### Results for films that contain phosphorus: surface energy and mean nearest-neighbour distance

The table below lists the surface energy and mean nearest-neighbour distance of 15 films that contain phosphorus, calculated with PET-MAD-S 1.6 in UPET 0.3.1.

| crystal | crystal structure | film | surface energy (J/m²) | mean nearest-neighbour distance (Å) |
|---|---|---|---|---|
| In2SbP(11-20) | P3m1 | 8.9 Å | 0.403 | 2.6006 |
| AlGaSbP(11-20) | P3m1 | 4.1 Å | 0.451 | 2.3749 |
| HgSnPN(11-20) | P3m1 | 3.9 Å | 0.460 | 2.1030 |
| B4PN3(11-20) | P3m1 | 6.7 Å | 0.477 | 1.5599 |
| CdSnBiP(11-20) | R3m | 8.9 Å | 0.484 | 2.5997 |
| GaIn2As2P(010) | Cm | 8.3 Å | 0.627 | 2.4489 |
| K2Be2AsP(11-20) | P-6m2 | 5.7 Å | 0.629 | 2.4313 |
| AlGaAsP(010) | Pmc2_1 | 6.8 Å | 0.632 | 2.3688 |
| Ga3SbAsP(010) | Cm | 8.2 Å | 0.636 | 2.4124 |
| Al3Ga2As2P3(11-20) | R3m | 4.0 Å | 0.699 | 2.3248 |
| GaInP2(11-20) | R3m | 6.1 Å | 0.789 | 2.3854 |
| AlP(10-10) | wurtzite | 13.4 Å | 0.893 | 2.3295 |
| ScP(11-20) | P6_3/mmc | 9.2 Å | 1.567 | 2.5859 |
| WP2(100) | C2/m | 11.1 Å | 1.576 | 2.4105 |
| NbP(110) | I4_1md | 8.2 Å | 2.215 | 2.4721 |

Of the crystals in the table, NbP(110) had the highest surface energy (2.215 J/m²) and In2SbP(11-20) the lowest surface energy (0.403 J/m²). Sorting the crystals by surface energy did not bring the mean nearest-neighbour distance into any clear order. The surface energy hardly separated B4PN3(11-20) (0.477 J/m²) from CdSnBiP(11-20) (0.484 J/m²). The mean nearest-neighbour distance did: 1.5599 Å for B4PN3(11-20), 2.5997 Å for CdSnBiP(11-20).